Results for point defects in crystals that contain tantalum: distance to the site's neighbours and change in volume per atom

For 17 point defects in crystals that contain tantalum, the distance to the site's neighbours and change in volume per atom were calculated with rev-vdW-DF2, using CP2K. The results are collected in the following table.

| crystal | crystal structure | defect | mean distance to neighbours (Å) | change in volume (%) |
|---|---|---|---|---|
| TaWSe2S2 | P-6m2 | Bi-doped, cell of 24 atoms | 2.97 | 1.8 |
| TaWTe2Se2 | P3m1 | 25% I | 2.89 | 0.2 |
| ZrHfTa2Si4 | Pmm2 | 12.5% Nb, +2% biaxial strain in the (001) plane | 2.88 | 0.0 |
| TaTeS | P-6m2 | 25% Nb | 2.82 | 0.1 |
| TaMoSe2S2 | R3m | Sb-doped, cell of 24 atoms | 2.79 | 0.9 |
| TaMoSe3S | P3m1 | 16.7% As, +1% biaxial strain in the (0001) plane | 2.76 | 0.8 |
| ZrHfTa2Se8 | P2/m | 12.5% As | 2.63 | -0.6 |
| TaSnSe2S2 | P3m1 | 25% Cl | 2.63 | -0.7 |
| TaWS4 | P-6m2 | Sb-doped, cell of 24 atoms | 2.61 | 4.1 |
| TaNb2P3 | Fdd2 | 16.7% Zr | 2.59 | 1.0 |
| ZrTaSe4 | C2/c | 16.7% Al | 2.59 | -0.3 |
| TaWSeS3 | P3m1 | Cl-doped, cell of 24 atoms | 2.50 | -1.5 |
| Ta3NbS8 | C2/m | 6.25% P | 2.47 | 0.3 |
| TaSe2 | R3m | 6.25% P | 2.46 | -0.9 |
| TaVN2 | P-6 | 16.7% Sb | 2.40 | 4.0 |
| Ta3NbN4 | Cmm2 | 25% S | 2.36 | 11.0 |
| TaSn2Se4S2 | P3m1 | N-doped, cell of 36 atoms | 2.04 | -0.4 |

Among the crystals of the table, Ta3NbN4 with 25% S had the largest change in volume per atom, at 11.0 %, and Cl-doped TaWSeS3 the smallest, at -1.5 %. No clear relation between the change in volume per atom and the distance to the site's neighbours appeared in this table. For the 3 crystals that contain niobium, the mean change in volume per atom was 4.1 %. For the rest of the table it was 0.5 %.